We ran PET-OMAD-S+D3(BJ) calculations in UPET 0.3.1 for 13 crystals that contain carbon, and the table shows the resulting density and volume per atom. The mean atomic mass is not a calculated result. It follows directly from the formula.

```
crystal     structure  density (g/cm³)  mean atomic mass (u)  volume per atom (Å³)
Cs2PdC2         P-3m1             4.90                    79                 26.86
Rb2PdC2         P-3m1             4.08                    60                 24.52
K2PdC2          P-3m1             3.12                    42                 22.23
BaCSNCl        P2_1/m             3.55                    46                 21.62
GeC          P6_3/mmc             4.09                    42                 17.18
SnC       zinc blende             6.95                    65                 15.61
HfC       zinc blende            10.32                    95                 15.33
ZrSi3C4           R3m             4.04                    28                 11.49
TiSiC2           P3m1             3.65                    25                 11.36
HfSi5C6          P3m1             4.91                    33                 11.01
ZnCdC2O6          R-3             4.85                    30                 10.19
CO2              Ima2             2.66                    15                  9.16
MgH6C2         P2_1/c             1.27                     6                  7.87
```

The highest density in this set belongs to HfC (10.32 g/cm³). The lowest belongs to MgH6C2 (1.27 g/cm³). As a rule of thumb for this set, the higher the density, the higher the mean atomic mass, with some exceptions. One exception is HfSi5C6. Its density is higher than that of Rb2PdC2 (4.91 g/cm³ against 4.08 g/cm³), yet its mean atomic mass is lower (33 u against 60 u). Although its atoms are heavier, Rb2PdC2 is the less dense of the two because they take up more room, 24.52 Å³ per atom against 11.01 Å³ for HfSi5C6. The same happens with ZnCdC2O6 and BaCSNCl. Although ZnCdC2O6 has a higher density than BaCSNCl (4.85 g/cm³ versus 3.55 g/cm³), its mean atomic mass of 30 u is lower than that of BaCSNCl, which is 46 u. For BaCSNCl, the volume per atom is 21.62 Å³, compared with 10.19 Å³ for ZnCdC2O6. This extra room more than makes up for the heavier atoms, so BaCSNCl ends up the less dense crystal. Although Cs2PdC2 and ZnCdC2O6 match closely in density, at 4.90 g/cm³ and 4.85 g/cm³, they differ clearly in mean atomic mass, at 79 u and 30 u. The density increases step by step through K2PdC2 3.12 g/cm³, Rb2PdC2 4.08 g/cm³, Cs2PdC2 4.90 g/cm³, a series in which only one element changes, down a single group.